**Lattice parameter a and density in crystals of space group I4mm that contain germanium**

For 9 crystals of space group I4mm that contain germanium, the lattice parameter a and density given below were calculated with WC using SIESTA 5.4.2. Mean atomic masses derive from the formulas, not from the calculations.

| crystal | a (Å) | density (g/cm³) | mean atomic mass (u) |
|---|---|---|---|
| ZrTiGe2O6 | 5.4243 | 4.80 | 38 |
| GeSn4Te3S2 | 4.2999 | 5.89 | 99 |
| LaRhGe3 | 4.4317 | 7.74 | 92 |
| TaNb3Ge4Sb2As2 | 5.1734 | 8.74 | 95 |
| Ni4Pd3SiGe4 | 5.2591 | 8.79 | 73 |
| TaNb3In2Ge4Sb2 | 5.2322 | 8.82 | 102 |
| TaNb3Ge4Sn2Sb2 | 5.2521 | 8.93 | 103 |
| Pd4SiGe3 | 4.8671 | 9.12 | 84 |
| TaNb3Ge4Bi2Sb2 | 5.3397 | 9.89 | 118 |

GeSn4Te3S2 has the smallest lattice parameter a (4.2999 Å), and ZrTiGe2O6 the largest (5.4243 Å). Here lattice parameter a gives no clear indication of density.

Calculations of this kind do not show whether all of these crystals can be made, and some exist only on paper.